What follows is a table of 10 crystals of space group I-4. The bulk modulus, Debye temperature and Young's modulus in it were calculated at the PET-MAD-S 1.6 level with UPET.

```
crystal     bulk modulus (GPa)  elastic Debye temperature (K)  Young's modulus (GPa)
MgCu2PbTe4               42.20                          156.3                   34.0
MgAg2GeSe4               47.24                          183.8                   36.3
MgCu2SnTe4               45.40                          189.8                   45.0
MgCu2GeTe4               48.37                          205.5                   50.2
ZnAg2SiS4                62.66                          226.1                   41.4
CuAgHgGeS4               62.63                          228.7                   54.1
YAlAg2H8                 51.67                          239.0                   30.4
Cd2SnPbP4                59.34                          242.5                   65.7
YGaAg2H8                 50.26                          274.8                   44.0
HfSi4GeN8               227.22                          619.8                  234.5
```

- Debye temperature and bulk modulus broadly move in the same direction in this set: a higher Debye temperature tends to come with a higher bulk modulus.
- Compare YGaAg2H8 with ZnAg2SiS4. Although YGaAg2H8 has the higher Debye temperature, 274.8 K against 226.1 K, its bulk modulus of 50.26 GPa is lower than that of ZnAg2SiS4, 62.66 GPa.
- Take MgCu2GeTe4 48.37 GPa, MgCu2SnTe4 45.40 GPa, MgCu2PbTe4 42.20 GPa. Only one element changes, moving down the periodic table, and the bulk modulus goes down at each step.
- Of all the entries, MgCu2PbTe4 has the lowest bulk modulus (42.20 GPa), while HfSi4GeN8 has the highest (227.22 GPa).